Calculated defect formation energy, maximum shift of a host atom, maximum gap near the Fermi level and outward shift of the neighbours of point defects in crystals that contain tungsten

Table entries give the defect formation energy, maximum shift of a host atom, maximum gap near the Fermi level and outward shift of the neighbours for 14 point defects in crystals that contain tungsten. These values come from PBE+D3(BJ) calculations carried out in VASP.

```
crystal     crystal structure                                                                                 defect  defect formation energy (eV)  max. shift of a host atom (Å)  max. gap near the Fermi level (eV)  mean outward shift of neighbours (Å)
W3MoSe5S3                P3m1                                       S-on-Se antisite (site 2 of 5), cell of 36 atoms                          −0.6                           0.03                                 0.6                                 −0.03
W4Se7S                   P3m1                                       S-on-Se antisite (site 6 of 7), cell of 36 atoms                          −0.6                           0.04                                 0.8                                 −0.04
WMo3Se5S3                P3m1                                       S-on-Se antisite (site 5 of 5), cell of 36 atoms                          −0.5                           0.04                                 0.4                                 −0.03
W2Mo2Se3S5               P3m1                                       W-on-Mo antisite (site 1 of 2), cell of 36 atoms                           0.2                           0.00                                 0.4                                  0.00
WMoTe2S2                 P3m1                                                     W-on-Mo antisite, cell of 24 atoms                           0.4                           0.01                                 0.4                                  0.00
W4MoSe5S5                  Cm                                       Se-on-S antisite (site 4 of 5), cell of 30 atoms                           0.6                           0.05                                 0.8                                  0.01
WMoSe2S2                P-6m2                 Se vacancy, −1.5% biaxial strain in the (0001) plane, cell of 23 atoms                           2.6                           0.07                                 0.4                                 −0.05
WMo3Se3S5                P3m1                                             Se vacancy (site 2 of 3), cell of 35 atoms                           2.8                           0.03                                 0.3                                 −0.03
WSeS                       Pm                                             Se vacancy (site 4 of 4), cell of 23 atoms                           2.9                           0.10                                 0.4                                 −0.07
W2Se3S                 Pmn2_1                                             Se vacancy (site 3 of 3), cell of 23 atoms                           3.0                           0.13                                 0.6                                 −0.08
W2Mo2Se7S                P3m1                                             Se vacancy (site 4 of 7), cell of 35 atoms                           3.1                           0.09                                 0.6                                 −0.08
W2MoS6                     Cm                                              S vacancy (site 5 of 6), cell of 26 atoms                           3.3                           0.07                                 0.4                                 −0.01
WMoSe4                  P-6m2  Se vacancy (next to 3 W), +0.75% biaxial strain in the (0001) plane, cell of 23 atoms                           3.3                           0.10                                 0.5                                 −0.08
W3MoS8                   Imm2                                              S vacancy (site 2 of 4), cell of 23 atoms                           3.5                           0.05                                 0.4                                 −0.04
```

The maximum shift of a host atom and the outward shift of the neighbours tend to move in opposite directions. The tendency does not hold for the Se-on-S antisite in W4MoSe5S5 and the S-on-Se antisite in W3MoSe5S3: the Se-on-S antisite in W4MoSe5S5 has the larger maximum shift of a host atom, 0.05 Å against 0.03 Å, but a larger outward shift of the neighbours, 0.01 Å against −0.03 Å. The S vacancy in W2MoS6 and the S-on-Se antisite in W4Se7S likewise do not follow the tendency. With 0.07 Å, the S vacancy in W2MoS6 has a larger maximum shift of a host atom than the S-on-Se antisite in W4Se7S, which reaches 0.04 Å. The outward shift of the neighbours of the S vacancy in W2MoS6 is nonetheless larger, at −0.01 Å against −0.04 Å. Averaged over the 11 crystals that contain molybdenum, the maximum shift of a host atom is 0.05 Å. The remaining crystals average 0.09 Å. The maximum shift of a host atom ranges from 0.00 Å for the W-on-Mo antisite in W2Mo2Se3S5 to 0.13 Å for the Se vacancy in W2Se3S. The defect energies are for neutral defects. They refer to atoms exchanged with the pure elements.